Density of states near the Fermi level, maximum shift of a host atom and defect formation energy calculated for germanium vacancies

The following table summarizes the density of states near the Fermi level, maximum shift of a host atom and defect formation energy of 8 germanium vacancies, as calculated with the unnamed code at the PBEsol level.

| crystal | crystal structure | defect | DOS within 0.4 eV of the Fermi level (states/eV per atom) | max. shift of a host atom (Å) | defect formation energy (eV) |
|---|---|---|---|---|---|
| Si3Ge4C | R3m | Ge vacancy (site 4 of 4), cell of 31 atoms | 0.2 | 0.402 | 1.64 |
| SiGeSn | P3m1 | Ge vacancy (next to 4 Sn), cell of 23 atoms | 0.3 | 0.529 | 1.32 |
| Ti5Ge3 | P6_3/mcm | Ge vacancy, cell of 31 atoms | 0.9 | 0.167 | 4.19 |
| TiPdGe | P-62m | Ge vacancy (next to 6 Pd and 3 Ti), cell of 26 atoms | 0.7 | 0.327 | 1.57 |
| CeMn2Ge2 | I4/mmm | Ge vacancy, cell of 24 atoms | 1.7 | 0.085 | 3.50 |
| SiGeSn2 | P3m1 | Ge vacancy (next to 3 Si and 1 Sn), cell of 31 atoms | 0.2 | 1.949 | 1.55 |
| NbNiGe2 | P4/nmm | Ge vacancy (4-fold site), cell of 31 atoms | 0.6 | 0.157 | 2.86 |
| Si3GeC2 | Cmc2_1 | Ge vacancy, cell of 23 atoms | 0.2 | 0.375 | 0.88 |

A tendency for the defect formation energy to be higher in crystals whose density of states near the Fermi level is higher can be seen in the table. An exception is found for the Ge vacancy in SiGeSn and the Ge vacancy in Si3Ge4C. The density of states near the Fermi level of the Ge vacancy in SiGeSn is higher (0.3 states/eV per atom against 0.2 states/eV per atom), yet its defect formation energy is lower (1.32 eV against 1.64 eV). Among the crystals considered, the Ge vacancy in Ti5Ge3 has the highest defect formation energy, at 4.19 eV, while the lowest defect formation energy, 0.88 eV, is obtained for the Ge vacancy in Si3GeC2. A mean defect formation energy of 1.35 eV is obtained for the 4 crystals that contain silicon, and one of 3.03 eV for the remaining crystals. All defects are neutral, and their energies refer to atoms exchanged with the pure elements.